Results for crystals that contain indium: formation energy, minimum optical phonon frequency and maximum zone-centre phonon frequency without LO shift

Each row is one of 6 crystals that contain indium. The columns hold the formation energy, minimum optical phonon frequency and maximum zone-centre phonon frequency without LO shift. We calculated them in MACE 0.3.16 with MACE-MPA-0.

```json
[
  {"crystal": "In4Ni", "structure": "Ccce", "formation energy (eV/atom)": -0.041, "min. optical phonon at Γ (cm⁻¹)": 38.5, "max. phonon at Γ, no LO shift (cm⁻¹)": 171},
  {"crystal": "Sc2GaInSe6", "structure": "R3", "formation energy (eV/atom)": -1.013, "min. optical phonon at Γ (cm⁻¹)": 42.3, "max. phonon at Γ, no LO shift (cm⁻¹)": 219},
  {"crystal": "Sc2In2BN5", "structure": "R3m", "formation energy (eV/atom)": -0.304, "min. optical phonon at Γ (cm⁻¹)": -561.8, "max. phonon at Γ, no LO shift (cm⁻¹)": 616},
  {"crystal": "InCoAgAu", "structure": "F-43m", "formation energy (eV/atom)": 0.155, "min. optical phonon at Γ (cm⁻¹)": 86.5, "max. phonon at Γ, no LO shift (cm⁻¹)": 149},
  {"crystal": "InNi2Ag", "structure": "F-43m", "formation energy (eV/atom)": 0.113, "min. optical phonon at Γ (cm⁻¹)": 103.7, "max. phonon at Γ, no LO shift (cm⁻¹)": 180},
  {"crystal": "InSb", "structure": "P4/mmm", "formation energy (eV/atom)": 0.078, "min. optical phonon at Γ (cm⁻¹)": -38.0, "max. phonon at Γ, no LO shift (cm⁻¹)": 77}
]
```

In most cases a higher maximum zone-centre phonon frequency without LO shift goes with a lower formation energy. Take Sc2In2BN5 and Sc2GaInSe6. The maximum zone-centre phonon frequency without LO shift of Sc2In2BN5 is higher, 616 cm⁻¹ against 219 cm⁻¹. But its formation energy is higher, -0.304 eV/atom against -1.013 eV/atom. Look at the table of phonon frequencies. A negative value there stands for an imaginary frequency. An imaginary frequency means the structure is not stable in this form.